**Table of elemental crystals with density of states at the Fermi level, shear modulus and Poisson's ratio**

We calculate density of states at the Fermi level, shear modulus and Poisson's ratio for 7 elemental crystals with PBEsol, running Quantum ESPRESSO 7.5, and list the results below.

| crystal | structure | DOS at the Fermi level (states/eV per atom) | shear modulus (GPa) | Poisson's ratio |
|---|---|---|---|---|
| Ag | fcc | 0.26 | 35.40 | 0.366 |
| Ti | hcp | 0.96 | 45.21 | 0.333 |
| Ti | P6/mmm | 0.91 | 64.24 | 0.274 |
| Ni | hcp | 2.05 | 90.69 | 0.325 |
| Rh | fcc | 1.26 | 177.80 | 0.251 |
| Fe | fcc | 1.64 | 193.75 | 0.246 |
| Ir | fcc | 0.92 | 242.64 | 0.238 |

For the shear modulus, Ir leads the table with 242.64 GPa, and Ag comes last with 35.40 GPa. The table shows the shear modulus mostly running against the Poisson's ratio: higher Poisson's ratio, lower shear modulus. Compare Ni with Ti (P6/mmm): the Poisson's ratio of Ni is higher (0.325 against 0.274), and still its shear modulus is higher, at 90.69 GPa against 64.24 GPa.